### Elastic constant C12 and longitudinal speed of sound for crystals of two elements, as calculated

The table below lists the elastic constant C12 and longitudinal speed of sound of 11 crystals of two elements, all calculated with PET-OMat-S in UPET 0.3.1.

```
crystal,structure,C12 (GPa),longitudinal speed of sound (km/s)
Ge7C,P3m1,44.8,4.9
Nb2N3,P-3m1,192.4,8.6
NiIr5,P-6m2,208.1,4.8
Co3Ge2,P-6m2,127.7,5.3
Al2Co,CdI2 type,102.8,6.3
Nb15In,Pm-3m,129.9,4.7
RbF,rock salt,11.9,3.4
Co4W,I4/m,134.3,5.5
GaP,zinc blende,51.5,5.9
Al2Ru,I4/mmm,117.2,7.1
V3Cu,Pm-3n,88.6,6.1
```

The elastic constant C12 and the longitudinal speed of sound do not appear to be related in any clear way here.